For 6 crystals of two elements, the density and Fermi velocity were calculated with PW91 in SIESTA 5.4.2. The results are given below.

```
crystal             density (g/cm³)  mean Fermi velocity (×10⁵ m/s)
VN (WC type)                   6.22                           2.435
PtMo (Pmma)                   15.67                           3.643
ZrAs (rock salt)               6.68                           7.279
LuAl3 (Cu3Au type)             5.79                           7.423
PtRu2 (CdI2 type)             15.18                           4.947
VAl3 (I4/mmm)                  3.69                           2.119
```

The density ranges from 3.69 g/cm³ for VAl3 to 15.67 g/cm³ for PtMo. The data give no clear connection between Fermi velocity and density.